# Lattice parameter a, lattice parameter b and formation energy for a set of crystals of space group Amm2 that contain fluorine

This table summarizes calculated values of lattice parameter a, lattice parameter b and formation energy for 7 crystals of space group Amm2 that contain fluorine. Each value comes from PET-MAD-S 1.6+D3(BJ), as implemented in UPET 0.3.1.

```
crystal   a (Å)  b (Å)  formation energy (eV/atom)
ScNbF8     6.94  6.213                     -3.6490
NbInF8     6.97  6.287                     -3.0868
RbAgB2F8   7.52  7.293                     -2.8593
TiMoN2F4   6.01  7.754                     -2.1436
MoSiN2F4   5.64  8.072                     -2.0554
MoGeN2F4   5.86  8.091                     -1.6361
MoGeP2F4   5.38  9.310                     -1.2188
```

The largest lattice parameter a in the table belongs to RbAgB2F8 (7.52 Å), and the smallest to MoGeP2F4 (5.38 Å). A larger lattice parameter a generally goes along with a lower formation energy in this set. Not every pair follows this pattern. Although RbAgB2F8 has a larger lattice parameter a than ScNbF8, 7.52 Å versus 6.94 Å, its formation energy of -2.8593 eV/atom is higher than that of ScNbF8, which is -3.6490 eV/atom.